The volume per atom, Fermi velocity and density of 6 crystals that contain mercury are given below. These values come from calculations with revTPSS in VASP. The mean atomic masses require no calculation. They are taken from the formulas.

| crystal | structure | volume per atom (Å³) | mean Fermi velocity (×10⁵ m/s) | mean atomic mass (u) | density (g/cm³) |
|---|---|---|---|---|---|
| Ag2HgGe | F-43m | 18.50 | 8.339 | 122.24 | 10.971 |
| Ag2HgSn | F-43m | 20.14 | 9.745 | 133.76 | 11.029 |
| HgPb | WC type | 26.67 | 11.580 | 203.89 | 12.695 |
| Ag2HgSi | F-43m | 17.84 | 7.336 | 111.10 | 10.344 |
| HgCdTe2 | P-6m2 | 34.67 | 2.772 | 142.05 | 6.803 |
| Ag2HgBi | F-43m | 21.58 | 7.773 | 156.33 | 12.031 |

Next we compare the density with the Fermi velocity. Crystals with a higher density mostly have a higher Fermi velocity as well. An example against the trend is Ag2HgBi compared with Ag2HgGe. With 12.031 g/cm³ against 10.971 g/cm³, Ag2HgBi has the higher density. Its Fermi velocity, however, is lower: 7.773 ×10⁵ m/s against 8.339 ×10⁵ m/s. Of all the crystals, HgPb has the highest Fermi velocity, with 11.580 ×10⁵ m/s. At the other end stands HgCdTe2, with 2.772 ×10⁵ m/s.